# Calculated density of states near the Fermi level and Fermi velocity for crystals of two elements

We calculated the density of states near the Fermi level and Fermi velocity of 13 crystals of two elements with r2SCAN, using GPAW 26.7.0. The results are shown in the table below. The atomic positions and cell shapes come from an earlier relaxation with rev-vdW-DF2. Unlike the other columns, the mean atomic mass needs no calculation of this kind. We can work it out from the formula alone.

| crystal | structure | mean atomic mass (u) | DOS within 0.2 eV of the Fermi level (states/eV per atom) | mean Fermi velocity (×10⁵ m/s) |
|---|---|---|---|---|
| WAs2 | I4/mmm | 111.2 | 0.7 | 5.34 |
| CoTe2 | CdI2 type | 104.7 | 0.5 | 6.18 |
| GaTe | rock salt | 98.7 | 0.4 | 11.38 |
| WC | R3m | 97.9 | 0.4 | 4.65 |
| TaC | R3m | 96.5 | 0.3 | 3.16 |
| WP2 | I4/mmm | 81.9 | 0.5 | 6.99 |
| FeBr2 | CdI2 type | 71.9 | 0.8 | 1.63 |
| NiSe | P4/nmm | 68.8 | 1.1 | 3.00 |
| NiSe | NiAs type | 68.8 | 0.6 | 4.08 |
| FeCl2 | R-3m | 42.2 | 0.7 | 1.64 |
| CuO | P4/nmm | 39.8 | 0.5 | 5.12 |
| CuO | wurtzite | 39.8 | 1.1 | 2.31 |
| BN | WC type | 12.4 | 0.2 | 9.07 |

There is a tendency in the table: where the density of states near the Fermi level is higher, the Fermi velocity is usually lower. It is a tendency, not a strict law, so some crystals may not follow it. One exception is given by WAs2 and TaC, with values of density of states near the Fermi level of 0.7 states/eV per atom and 0.3 states/eV per atom and values of Fermi velocity of 5.34 ×10⁵ m/s and 3.16 ×10⁵ m/s. Here the crystal with the higher density of states near the Fermi level, WAs2, has the higher Fermi velocity. Of all the crystals in the table, GaTe has the highest Fermi velocity, at 11.38 ×10⁵ m/s, and FeBr2 has the lowest Fermi velocity, at 1.63 ×10⁵ m/s.